Results for crystals of four elements: effective electron masses

I computed the effective electron masses for 11 crystals of four elements with PBE, using CP2K 2026.2, and collect the results in the following table. The structures used here had already been relaxed with r2SCAN. I did not calculate the mean atomic mass. It is fixed by the chemical formula alone.

| crystal | mean atomic mass (u) | electron mass (mₑ) |
|---|---|---|
| Hf2SnPbO6 (Amm2) | 77.89 | 0.337 |
| LaLuMgO4 (I4mm) | 57.45 | 0.508 |
| CaCdC2O6 (P2_1/c) | 27.25 | 0.836 |
| Ba2ZrTiO6 (P4/mmm) | 50.97 | 0.614 |
| ZrIn2PbO6 (R32) | 62.41 | 0.848 |
| BaTi2PbO6 (Amm2) | 53.63 | 0.794 |
| SrCaTi2O6 (P4/mmm) | 31.94 | 0.546 |
| Si2GeSnS8 (P3) | 42.00 | 0.296 |
| ZrHfGe2O8 (C222) | 45.25 | 0.572 |
| YAlGa2N4 (R3m) | 38.92 | 0.337 |
| YNbCd2O6 (Cc) | 50.26 | 0.660 |

- In this table ZrIn2PbO6 has the largest effective electron mass, 0.848 mₑ, and Si2GeSnS8 the smallest, 0.296 mₑ.
- I looked for a connection between the effective electron mass and the mean atomic mass but see none that is clear.
- For CaCdC2O6 the effective electron mass is 0.836 mₑ, for ZrIn2PbO6 it is 0.848 mₑ, nearly the same value. The mean atomic mass, in contrast, is 27.25 u for CaCdC2O6 and 62.41 u for ZrIn2PbO6.